The 9 crystals of two elements considered here were each calculated with HSE06, using the unnamed plane-wave code, and their transverse speed of sound, shear modulus and density of states near the Fermi level are collected in the table.

| crystal | transverse speed of sound (km/s) | shear modulus (GPa) | DOS within 0.2 eV of the Fermi level (states/eV per atom) |
|---|---|---|---|
| HfN (rock salt) | 3.5 | 172.20 | 0.26 |
| Al2Co (antifluorite) | 3.5 | 52.04 | 0.49 |
| WMo (CsCl type) | 3.3 | 157.95 | 0.42 |
| TaN (rock salt) | 2.9 | 131.71 | 0.32 |
| NbMo (CsCl type) | 2.6 | 63.63 | 0.50 |
| RhSn2 (fluorite) | 2.0 | 34.44 | 0.32 |
| PdSn2 (fluorite) | 1.7 | 24.05 | 0.31 |
| ThBi (CsCl type) | 1.6 | 29.52 | 0.90 |
| PtSb (NiAs type) | 1.5 | 29.93 | 0.37 |

HfN shows the highest shear modulus in the set, 172.20 GPa, while the lowest shear modulus, 24.05 GPa, is found for PdSn2. The data suggest a general tendency: where the transverse speed of sound is higher, the shear modulus is usually higher too. An exception is Al2Co. Its transverse speed of sound (3.5 km/s) is higher than that of TaN (2.9 km/s), yet its shear modulus, 52.04 GPa, is lower than the 131.71 GPa of TaN.